Table of density and formation energy for crystals of space group Pnma that contain sulfur

For 12 crystals of space group Pnma that contain sulfur, the density and formation energy were calculated with PET-OMat-S using UPET, and the results are collected below. Unlike the calculated columns, the mean atomic mass comes from the formula.

| crystal | density (g/cm³) | formation energy (eV/atom) | mean atomic mass (u) |
|---|---|---|---|
| BaZrS3 | 4.245 | −1.83 | 65 |
| HfPbS3 | 6.449 | −1.17 | 96 |
| SnS | 4.880 | −0.46 | 75 |
| PbSnS3 | 5.564 | −0.45 | 84 |
| InS | 5.025 | −0.41 | 73 |
| ZnAsS | 4.202 | −0.30 | 57 |
| CuBiS2 | 6.247 | −0.29 | 84 |
| ZnSbS | 4.632 | −0.27 | 73 |
| CuSbS2 | 4.881 | −0.25 | 62 |
| ZnBiS | 6.122 | −0.23 | 102 |
| NiS2 | 4.400 | −0.22 | 41 |
| CuAsS | 4.787 | −0.18 | 57 |

Of all entries, HfPbS3 has the highest density, at 6.449 g/cm³, and ZnAsS the lowest density, at 4.202 g/cm³. The density is usually higher where the mean atomic mass is higher. The trend does not hold for BaZrS3 and CuAsS, among others: BaZrS3 has the higher mean atomic mass of the two (65 u against 57 u) but a lower density (4.245 g/cm³ against 4.787 g/cm³). Although the atoms of BaZrS3 are heavier, its density is below that of CuAsS. Its volume per atom of 25.4 Å³, compared with 19.7 Å³ for CuAsS, accounts for this. A further departure occurs for ZnSbS and CuSbS2: although ZnSbS has a higher mean atomic mass (73 u versus 62 u), its density (4.632 g/cm³) is lower than that of CuSbS2 (4.881 g/cm³). ZnSbS is less dense than CuSbS2 even though its atoms are heavier. The reason is that they take up more room, with a volume per atom of 26.2 Å³ against 21.2 Å³. Replacing one element by the next member down its group raises the density each time (ZnAsS 4.202 g/cm³, ZnSbS 4.632 g/cm³, ZnBiS 6.122 g/cm³).